What follows is a table of band gaps for 6 crystals of three elements, computed with GPAW at the PBEsol+D3(BJ) level. Structural relaxation was done in a separate, earlier step with r2SCAN+D3(BJ), and the values here were computed on the resulting structures. Unlike the other columns, the mean atomic mass is not calculated in these runs. It is derived from the formula alone.

```
crystal     structure  mean atomic mass (u)  band gap (eV)
MgSn5O6            Cm                 59.49           0.66
TeH2O4     P2_12_12_1                 27.66           1.68
In2Ge4O11         P-1                 40.95           1.01
Ga2Ge4O11         P-1                 35.64           1.96
Al2Ge4O11         P-1                 30.62           2.30
Te6H2C7           P-1                 56.78           0.22
```

- Of all entries, Al2Ge4O11 has the largest band gap, at 2.30 eV, while Te6H2C7 has the smallest band gap, at 0.22 eV.
- The mean atomic masses and band gaps in the table broadly move in opposite directions, so that a crystal with a higher mean atomic mass usually has a smaller band gap.
- One departure from this trend is MgSn5O6: its mean atomic mass of 59.49 u is higher than that of Te6H2C7 (56.78 u), yet its band gap, 0.66 eV, is larger than the 0.22 eV of Te6H2C7.
- The mean band gap is 1.76 eV among the 3 crystals that contain germanium and 0.85 eV among the rest.